For 11 crystals of space group P6/mmm, I give the densities below. These are calculated values, obtained with LAK as implemented in VASP. I took the mean atomic mass from the formula, not from the calculations.

```
crystal  density (g/cm³)  mean atomic mass (u)
IrSn              12.664                   155
NaAlPt3           11.796                   127
Lu2O3              7.716                    80
Gd2O3              6.006                    72
TaB2              12.044                    68
CoGe               7.786                    66
MoB2               7.288                    39
NbB2               6.641                    38
ZrNbB4             6.315                    38
VB2                5.078                    24
AlB2               3.202                    16
```

The density is highest for IrSn and lowest for AlB2, at 12.664 g/cm³ and 3.202 g/cm³ respectively. Crystals with a higher density mostly have a higher mean atomic mass as well, though not in every case. I note an exception in MoB2 and Gd2O3. The density is 7.288 g/cm³ for MoB2 and 6.006 g/cm³ for Gd2O3, and the mean atomic mass is 39 u and 72 u, so the mean atomic mass of MoB2 is lower. Gd2O3 is the less dense crystal despite its heavier atoms. The reason is its volume per atom, 20.04 Å³ compared with 8.93 Å³ for MoB2, which more than offsets the extra mass. The tendency also fails for TaB2 and Lu2O3. I get 12.044 g/cm³ and 7.716 g/cm³ for the density, so TaB2 has the higher density, but I get 68 u and 80 u for the mean atomic mass, so its mean atomic mass is lower. I find Lu2O3 less dense than TaB2 even though its atoms are heavier. They occupy more room (17.13 Å³ versus 9.31 Å³ per atom), and since density is mass per volume, that is what makes the difference.